**Calculated effective electron mass, effective hole mass and mean nearest-neighbour distance of crystals that contain lead**

The following table reports calculated effective electron mass, effective hole mass and mean nearest-neighbour distance for 12 crystals that contain lead, obtained with PBEsol in VASP 6.6.1.

```
crystal                     electron mass (mₑ)  hole mass (mₑ)  mean nearest-neighbour distance (Å)
ThPbBr6 (P-31c)                            1.0           0.607                                2.848
Pb5Te2SeS2 (I4mm)                          0.7           0.258                                2.929
SrTi2PbO6 (P4/mmm)                         0.6           0.483                                2.115
LiPbBr3 (cubic perovskite)                 0.6           0.127                                3.161
YNbPb2O6 (Amm2)                            0.4           0.684                                2.044
SrHfSnPbO6 (P4/mmm)                        0.4           1.458                                2.205
Si2SnPbO8 (Imm2)                           0.2           1.479                                1.817
HfPbN2 (P4/nmm)                            0.2           0.226                                2.115
BeCd2PbSe4 (Pmm2)                          0.2           0.417                                2.467
CsPbI2Br (P4/mmm)                          0.2           0.121                                3.287
GePb3Te4 (R3m)                             0.1           0.218                                2.991
Cs4Sn3PbI12 (Im-3m)                        0.1           0.039                                3.337
```

The effective hole mass and the mean nearest-neighbour distance are inversely correlated: where the effective hole mass is larger, the mean nearest-neighbour distance is usually smaller. Comparing ThPbBr6 and HfPbN2 shows a deviation from this behaviour, since ThPbBr6 combines a larger effective hole mass (0.607 mₑ against 0.226 mₑ) with a mean nearest-neighbour distance that is larger (2.848 Å against 2.115 Å).